Results for crystals that contain titanium: density, formation energy and volume per atom

Calculations with PBEsol in Quantum ESPRESSO 7.5 yield the density, formation energy and volume per atom for 13 crystals that contain titanium. These values make up the table. The mean atomic mass is not a result of the calculations. It follows directly from the formula.

```
crystal              density (g/cm³)  mean atomic mass (u)  formation energy (eV/atom)  volume per atom (Å³)
BaSrTiNbO6 (P4/mmm)             6.01                  46.2                      -3.122                  12.8
NaTiV2O6 (Cm)                   3.74                  26.9                      -2.519                  11.9
TiRuO4 (P-42_1m)                5.70                  35.5                      -2.078                  10.3
ZrHf2TiNb2N6 (C2)               9.77                  63.8                      -1.715                  10.9
TiAl2Pt3 (P-3m1)               12.86                 114.5                      -0.945                  14.8
TiNb2B6 (R-3m)                  6.22                  33.2                      -0.922                   8.9
Ti4Pd7Ge6 (Im-3m)               8.73                  80.7                      -0.580                  15.4
Ti5W3C4 (R3m)                   9.25                  69.9                      -0.442                  12.5
TiTaNbRu3 (Pmm2)               11.52                 104.2                      -0.410                  15.0
Hf3Ti3Al2Au (Amm2)              9.31                 103.3                      -0.272                  18.4
TiMo3Ge8 (Pm)                   8.09                  76.4                      -0.271                  15.7
TiNbCo4 (F-43m)                 8.72                  62.8                      -0.246                  12.0
TiV (I4_1/amd)                  5.63                  49.4                       0.119                  14.6
```

Of all crystals in the table, Hf3Ti3Al2Au has the largest volume per atom, at 18.4 Å³. The smallest volume per atom belongs to TiNb2B6, at 8.9 Å³. The mean atomic mass broadly follows the volume per atom. Compare BaSrTiNbO6 with ZrHf2TiNb2N6. The volume per atom is 12.8 Å³ for BaSrTiNbO6 and 10.9 Å³ for ZrHf2TiNb2N6. The mean atomic mass, however, is 46.2 u for BaSrTiNbO6 and 63.8 u for ZrHf2TiNb2N6, so it is lower for BaSrTiNbO6. With a volume per atom of 11.9 Å³, NaTiV2O6 is close to TiNbCo4 at 12.0 Å³. Its mean atomic mass of 26.9 u, however, lies well apart from the 62.8 u of TiNbCo4.